# Minimum direct gap and formation energy for a set of crystals that contain strontium

Calculated values of the minimum direct gap and formation energy follow for 10 crystals that contain strontium. The method is PBE, and the program is Quantum ESPRESSO 7.5. The mean atomic mass requires no calculation beyond the formula.

```
crystal,minimum direct gap (eV),mean atomic mass (u),formation energy (eV/atom)
SrMg2N2 (P-3m1),1.73,33,-0.701
SrLiN (P4_2/mmc),0.84,36,-0.515
SrSc2ZrO6 (R32),3.15,36,-3.228
SrCa2Zr3O9 (P4/mmm),3.61,39,-3.128
K5SrCaP3 (I-4m2),0.46,42,-0.515
BaSrO4 (I422),2.62,48,-1.655
SrZrN2 (R-3m),0.80,52,-1.336
Sr2GaAgO4 (P4/mmm),1.72,52,-1.961
NaSrIn3P4 (P-43m),0.29,64,-0.309
Sr2HfPbO6 (P4/mmm),1.70,66,-2.417
```

A larger minimum direct gap generally goes with a lower formation energy. An exception: SrMg2N2, with a larger minimum direct gap than Sr2HfPbO6 (1.73 eV against 1.70 eV), has a formation energy of −0.701 eV/atom, which is higher than the −2.417 eV/atom of Sr2HfPbO6.